Calculated maximum atomic spin moment and maximum gap near the Fermi level of fluorine interstitials

The table lists the maximum atomic spin moment and maximum gap near the Fermi level of 10 fluorine interstitials, calculated with r2SCAN in the unnamed code. The crystal structures had been relaxed beforehand with PBEsol.

```
crystal	crystal structure	defect	max. spin moment of an atom (μB)	max. gap near the Fermi level (eV)
Ca2Ti2MnO8	C2/m	F interstitial, cell of 27 atoms	2.3	2.204
Ba2ZrHfO6	P4/mmm	F interstitial, cell of 31 atoms	0.6	2.993
LiAl10CuO16	P2/m	F interstitial, cell of 29 atoms	0.7	2.960
Zr3HfS8	P1	F interstitial, cell of 25 atoms	0.2	0.420
CdPtF6	R-3	F interstitial, cell of 33 atoms	0.2	2.683
MgMn4O6	P-1	F interstitial, cell of 34 atoms	3.9	0.649
MgF2	P4_2/mnm	F interstitial, cell of 25 atoms	0.5	5.966
ZnGeO3	R-3	F interstitial, cell of 41 atoms	0.3	2.743
K2TiF6	P-3m1	F interstitial, cell of 28 atoms	0.4	3.952
YNbO4	P2/c	F interstitial, cell of 25 atoms	0.2	3.810
```

The maximum gap near the Fermi level ranges from 0.420 eV for the F interstitial in Zr3HfS8 to 5.966 eV for the F interstitial in MgF2. No tendency connects the maximum gap near the Fermi level with the maximum atomic spin moment among these crystals. The 3 crystals that contain fluorine have a mean maximum gap near the Fermi level of 4.200 eV, the others one of 2.254 eV.